Table of films with (100) faces with minimum direct gap, ionisation energy and electron affinity

Each row of the table is one of 7 films with (100) faces. The columns give the minimum direct gap, ionisation energy and electron affinity. These are results of LDA calculations in PySCF 2.15.1. Structure relaxation was done separately, with PBE.

```
crystal        crystal structure    film  minimum direct gap (eV)  ionisation energy (eV)  electron affinity (eV)
CsPbBr3(100)              I4/mcm   4.2 Å                     1.86                    6.23                   4.376
Al2SeS(100)               Pmn2_1   7.5 Å                     1.61                    5.93                   4.495
GeSnO4(100)                 Cmmm   6.5 Å                     0.86                    8.56                   7.703
Si2GeN4(100)              P2_1/m  13.5 Å                     1.47                    7.37                   6.372
SnO2(100)                 rutile  12.1 Å                     1.07                    8.51                   7.441
Sn2SeS(100)               Pmn2_1   4.1 Å                     1.00                    5.17                   4.371
Cs2SnCl6(100)              Fm-3m  15.2 Å                     2.37                    7.41                   5.043
```

The largest electron affinity in the table belongs to GeSnO4(100), at 7.703 eV. The smallest belongs to Sn2SeS(100), at 4.371 eV. The ionisation energy and the electron affinity tend to rise together. There may be exceptions. The tendency does not hold for CsPbBr3(100) and Al2SeS(100). The ionisation energy of CsPbBr3(100) is 6.23 eV, that of Al2SeS(100) is 5.93 eV. The electron affinity of CsPbBr3(100) is 4.376 eV, that of Al2SeS(100) is 4.495 eV, so it is smaller for CsPbBr3(100).